Crystals of four elements: calculated density and volume per atom

For 6 crystals of four elements, the density and volume per atom were calculated with PET-OMat-S using UPET 0.3.1, and the results are given below. Mean atomic masses are taken from the formulas, while all other values are calculated.

| crystal | structure | density (g/cm³) | volume per atom (Å³) | mean atomic mass (u) |
|---|---|---|---|---|
| Hf4Al6CuAu | C2/m | 9.216 | 17.06 | 95 |
| LaCeB8C4 | I4/mmm | 5.272 | 9.30 | 30 |
| Ni2Pt2Si3Ge | Pm | 9.707 | 14.21 | 83 |
| La4FeCuO8 | Cmmm | 6.445 | 14.78 | 57 |
| Al3GaSbAs3 | Ima2 | 4.094 | 25.21 | 62 |
| Sn2Pb2Se3S | I4/mmm | 6.759 | 28.28 | 115 |

Where the mean atomic mass is higher, the volume per atom is usually larger too. Hf4Al6CuAu has a higher mean atomic mass than Al3GaSbAs3 (95 u against 62 u), yet its volume per atom is smaller: 17.06 Å³ against 25.21 Å³. Of all entries, Sn2Pb2Se3S has the largest volume per atom, 28.28 Å³, and LaCeB8C4 the smallest, 9.30 Å³.